Below are the maximum zone-centre phonon frequency without LO shift and refractive index of 14 crystals that contain titanium. The values are results of PBEsol calculations carried out with VASP 6.6.1.

```
crystal,structure,"max. phonon at Γ, no LO shift (cm⁻¹)",long-wavelength refractive index
ZrTiO4,F-43m,972.5,1.7
TiCO4,P6_3mc,1198.9,1.8
TiO2,P6_422,975.2,1.9
TiO2,P3_121,975.2,1.9
HfTiSi2O8,I-4m2,1055.3,2.2
BaCaTi2O6,Amm2,787.8,2.3
HfTiGe2O6,Amm2,757.5,2.5
BaTiO3,P3m1,750.7,2.5
HfTiO4,P-4m2,700.8,2.6
TiSnPb2O6,I4mm,779.8,2.6
TiSiPb2O6,Fm-3m,772.9,2.7
HfTiPb2O6,Fm-3m,831.3,2.7
PbTiO3,R3m,564.1,2.8
TiO2,P4_2/nmc,673.9,2.8
```

There is a tendency for the maximum zone-centre phonon frequency without LO shift to be lower in crystals whose refractive index is higher. The trend is broken by HfTiPb2O6 and HfTiGe2O6. With 2.7, HfTiPb2O6 has a higher refractive index than HfTiGe2O6 with 2.5, but the maximum zone-centre phonon frequency without LO shift of HfTiPb2O6 (831.3 cm⁻¹) is higher than that of HfTiGe2O6 (757.5 cm⁻¹).

The same kind of exception occurs for HfTiSi2O8 and ZrTiO4. Although HfTiSi2O8 has the higher refractive index of the two (2.2 against 1.7), its maximum zone-centre phonon frequency without LO shift is higher: 1055.3 cm⁻¹ against 972.5 cm⁻¹. Of the crystals in the table, 4 contain lead. Their mean refractive index is 2.7, while that of the others is 2.2.